Calculations with PBE, performed in GPAW, yield the density and mean nearest-neighbour distance of the 10 crystals of space group R3m listed below. Mean atomic masses are included for reference. They are fixed by the formula and are not calculated quantities.

```
crystal	density (g/cm³)	mean atomic mass (u)	mean nearest-neighbour distance (Å)
MgCr4S8	3.4	37.6	2.386
Al2O3	3.6	20.4	1.889
Si3GeC4	3.9	25.6	1.906
YAlN2	4.1	36.0	2.005
MgSnAs2	4.3	73.2	2.612
Zn2TeS	4.9	72.6	2.438
TiGe2N4	5.6	35.6	1.952
HfSi4GeN8	5.8	34.0	1.879
Zr2Fe2AsI	7.7	82.7	2.530
Sn5Bi3	8.1	152.6	3.155
```

A larger mean nearest-neighbour distance goes, as a rule, with a higher mean atomic mass. A counterexample is provided by Al2O3 and HfSi4GeN8. The mean nearest-neighbour distance is 1.889 Å for Al2O3 and 1.879 Å for HfSi4GeN8, so that of Al2O3 is larger. The mean atomic mass is 20.4 u for Al2O3 and 34.0 u for HfSi4GeN8, so that of Al2O3 is lower.